For 11 crystals of space group Cm that contain selenium, the table gives the effective electron mass and effective hole mass. These are calculated values, obtained with GLLB-SC in GPAW. The crystal structures were relaxed beforehand with r2SCAN+D3(BJ). The column with the mean atomic mass needs no calculation, since it follows from the formula.

```
crystal      electron mass (mₑ)  mean atomic mass (u)  hole mass (mₑ)
BiSb3Se6                  0.155                 104.8            0.27
Ga6TeSe5                  0.145                  78.4            0.32
Ga4Se3S                   0.193                  68.5            0.39
Ga3In3Se4S2               0.172                  77.8            0.37
Ga2TeSe                   0.218                  86.5            0.46
ZrSn2Se3S3                0.789                  73.5            0.46
Ga3InSe4                  0.137                  80.0            0.29
WMoSe2S2                  0.588                  83.6            0.90
Ga8TeSe6S                 0.175                  74.5            0.34
W2TeSe2S                  0.536                 114.2            0.98
Ga4TeSe3                  0.162                  80.4            0.31
```

If you sort the crystals by effective electron mass, the effective hole mass mostly increases along with it, though a few crystals break the pattern. One exception is ZrSn2Se3S3, with an effective electron mass of 0.789 mₑ and an effective hole mass of 0.46 mₑ, compared with W2TeSe2S, with an effective electron mass of 0.536 mₑ and an effective hole mass of 0.98 mₑ. Its effective electron mass is larger, but its effective hole mass is smaller. Taking only the 7 crystals that contain gallium, the mean effective electron mass is 0.172 mₑ. The remaining crystals average 0.517 mₑ. The effective electron mass spans from 0.137 mₑ for Ga3InSe4 to 0.789 mₑ for ZrSn2Se3S3.